# Crystals that contain silicon: minimum optical phonon frequency and minimum direct gap

Here we report the minimum optical phonon frequency and minimum direct gap for 9 crystals that contain silicon, all calculated with PW91 using SIESTA.

```
crystal                min. optical phonon at Γ (cm⁻¹)  minimum direct gap (eV)
MgSiO3 (R-3)                                     267.2                     5.81
SiO2 (rutile)                                    192.3                     4.82
SiC (wurtzite)                                   262.7                     3.92
Si2SnC3 (P3m1)                                   134.5                     2.46
Mg2Si (antifluorite)                             250.5                     1.90
HfNiSi (half-Heusler)                            233.3                     1.18
Si2Ge (P-3m1)                                     79.9                     1.08
Si2Ge (P3m1)                                      72.5                     1.05
Ti2Pt2SiGe (P-4m2)                               110.5                     0.86
```

At 267.2 cm⁻¹, the minimum optical phonon frequency of MgSiO3 is the highest in the table. Si2Ge (P3m1) sits at the other end with 72.5 cm⁻¹. In most cases, a crystal whose minimum direct gap is larger also has a higher minimum optical phonon frequency.

SiO2 and Mg2Si run against this tendency: SiO2 has the larger minimum direct gap (4.82 eV against 1.90 eV), yet its minimum optical phonon frequency is lower (192.3 cm⁻¹ against 250.5 cm⁻¹). For the 3 crystals that contain germanium, the minimum optical phonon frequency averages 87.6 cm⁻¹, compared with 223.4 cm⁻¹ for the rest.